Crystals that contain oxygen: calculated minimum direct gaps

Here we look at 19 crystals that contain oxygen. Their minimum direct gaps, as listed below, are results of calculations with MS2, performed in VASP 6.6.1. The crystal structures used here had previously been relaxed with r2SCAN. The mean atomic mass given in the table is not a result of the calculations. It follows directly from the chemical formula.

```
crystal    structure  mean atomic mass (u)  minimum direct gap (eV)
La2ScAlO6        R-3                    45                      4.7
ZrO2            Pnma                    41                      3.2
ZrHf3O8         Cmmm                    63                      3.7
Ba2ZrO4       I4/mmm                    61                      3.5
LuTaO4          C2/c                    70                      4.4
BaSrZr2O6       Cmmm                    50                      3.7
W3MoO12       P4/mmm                    52                      0.4
LaYTaNbO8         P2                    52                      4.0
Zn2As2O7        C2/m                    36                      2.7
In2O3           R-3c                    56                      1.4
BaSn2PbO6     P4/mmm                    68                      2.4
MoPb2O5         C2/m                    74                      3.0
Y3NbO7          Cmmm                    43                      3.0
LaCuO2          R-3m                    59                      2.7
Sr2SnPbO6      Fm-3m                    60                      0.2
ZnWO4           P2/c                    52                      3.0
Pb2SO5          C2/m                    66                      3.4
NbAlO4         P-4m2                    31                      2.4
GeSnO4        I4_1/a                    43                      1.7
```

Of the crystals in the table, La2ScAlO6 has the largest minimum direct gap, 4.7 eV, and Sr2SnPbO6 has the smallest, 0.2 eV. If we compare mean atomic mass and minimum direct gap, no consistent pattern emerges in this set.